# Table of distance to the site's neighbours, maximum gap near the Fermi level, substitution energy and change in volume per atom: aluminium-doped crystals

For this sheet I ran PBEsol calculations in VASP on 7 aluminium-doped crystals. The table gives the resulting distance to the site's neighbours, maximum gap near the Fermi level, substitution energy and change in volume per atom.

| crystal | crystal structure | defect | mean distance to neighbours (Å) | max. gap near the Fermi level (eV) | substitution energy (eV) | change in volume (%) |
|---|---|---|---|---|---|---|
| ZnGeO3 | R3c | Al-doped, cell of 40 atoms | 1.91 | 1.47 | -2.65 | 1.3 |
| SiGeO4 | C222_1 | Al-doped, cell of 24 atoms | 1.74 | 4.31 | -0.98 | 3.6 |
| ZnCo2S4 | spinel | Al-doped, cell of 28 atoms | 2.28 | 0.30 | -0.39 | 0.0 |
| CsRbSnI6 | F-43m | Al-doped, cell of 36 atoms | 2.75 | 1.36 | -0.35 | -1.5 |
| Ni2SiO4 | spinel | Al-doped, cell of 28 atoms | 1.80 | 0.55 | 0.32 | 0.5 |
| ZnCd5Se6 | R3 | Al-doped, cell of 24 atoms | 2.45 | 0.49 | 0.45 | -0.2 |
| MgO | wurtzite | Al-doped, cell of 36 atoms | 1.81 | 3.22 | 0.60 | 0.6 |

I find the largest maximum gap near the Fermi level for Al-doped SiGeO4 (4.31 eV) and the smallest for Al-doped ZnCo2S4 (0.30 eV). Crystals with a larger change in volume per atom mostly have a larger maximum gap near the Fermi level as well. One counterexample is Al-doped ZnCo2S4 compared with Al-doped CsRbSnI6. Its change in volume per atom is larger (0.0 % versus -1.5 %), while its maximum gap near the Fermi level is smaller (0.30 eV versus 1.36 eV). The mean maximum gap near the Fermi level is 2.39 eV among the 4 crystals that contain oxygen and 0.72 eV among the others. I treat the defects as neutral and take the pure elements as the source and sink of exchanged atoms.